**Crystals of three elements: minimum direct gaps**

For 19 crystals of three elements, the minimum direct gaps below were calculated with HSEsol in the unnamed code. All crystal structures had first been relaxed with r2SCAN. Unlike the other columns, the mean atomic mass comes from the formula, not from the calculations.

```
crystal,structure,mean atomic mass (u),minimum direct gap (eV)
H4NF,P6_3mc,6,8.2
MgSiO3,P2_1/c,20,6.6
Sr3Ta2O8,R-3m,58,5.6
Ca3Ta2O8,R-3m,47,5.6
MgTiO3,R-3,24,5.3
Zr2GeO6,P-3m1,39,3.7
MgZn4O5,C2/m,37,3.5
MgZnO2,P3m1,30,3.4
InAlN2,C2/m,42,2.9
AlBiO3,I4/mcm,57,2.6
AlGa2N3,C2/m,35,2.2
W2MoO9,Cmmm,51,2.0
AlGaO3,I4/mcm,29,1.9
LaNiBi,half-Heusler,136,1.4
ZnSnP2,P-4m2,62,1.3
HfGe3O8,I4/mmm,44,1.0
HgZnTe2,R3m,130,0.7
Cd3TeS2,P3m1,88,0.6
ZnPbTe2,I4/mcm,132,0.4
```

The minimum direct gap ranges from 0.4 eV for ZnPbTe2 to 8.2 eV for H4NF. Where the minimum direct gap is larger, the mean atomic mass tends to be lower. Sr3Ta2O8 and AlGaO3 go against it. Although the minimum direct gap of Sr3Ta2O8 (5.6 eV) is larger than that of AlGaO3 (1.9 eV), its mean atomic mass (58 u) is higher than the 29 u of AlGaO3. The tendency fails for Ca3Ta2O8 and AlGa2N3 too. With 5.6 eV against 2.2 eV, the minimum direct gap of Ca3Ta2O8 is larger, yet its mean atomic mass, 47 u, is higher than the 35 u found for AlGa2N3. The mean minimum direct gap is 0.6 eV among the 3 crystals that contain tellurium and 3.6 eV among the rest.